## Electron affinity, ionisation energy and band gap computed for films with (11-20) faces

For 8 films with (11-20) faces, the table gives the electron affinity, ionisation energy and band gap as calculated in PySCF at the WC level. All structures had been relaxed beforehand with PBEsol.

| crystal | crystal structure | film | electron affinity (eV) | ionisation energy (eV) | band gap (eV) |
|---|---|---|---|---|---|
| GeSnTeSe(11-20) | R3m | 8.4 Å | 4.05 | 4.65 | 0.6 |
| Al2AsP(11-20) | R3m | 9.9 Å | 4.84 | 5.60 | 0.8 |
| CdPbTe2(11-20) | R-3m | 8.8 Å | 4.20 | 4.67 | 0.5 |
| Pb2TeS(11-20) | R-3m | 8.7 Å | 3.62 | 4.63 | 1.0 |
| Ge5Te2Se2S(11-20) | R3m | 8.0 Å | 4.24 | 4.81 | 0.6 |
| AlP(11-20) | wurtzite | 5.8 Å | 4.57 | 5.82 | 1.3 |
| AlInAsP(11-20) | P3m1 | 6.1 Å | 4.39 | 5.43 | 1.0 |
| Al2SbP(11-20) | R3m | 8.2 Å | 4.40 | 5.24 | 0.8 |

Compared pair by pair, the crystal whose ionisation energy is higher usually has the larger electron affinity too. AlP(11-20) and Al2AsP(11-20) run counter to this tendency. The ionisation energy of AlP(11-20) (5.82 eV) exceeds that of Al2AsP(11-20) (5.60 eV), whereas the electron affinity of AlP(11-20) (4.57 eV) is smaller than that of Al2AsP(11-20) (4.84 eV). The ionisation energy is highest for AlP(11-20), at 5.82 eV, and lowest for Pb2TeS(11-20), at 4.63 eV. The 4 crystals that contain tellurium have a mean ionisation energy of 4.69 eV, the others a mean of 5.52 eV.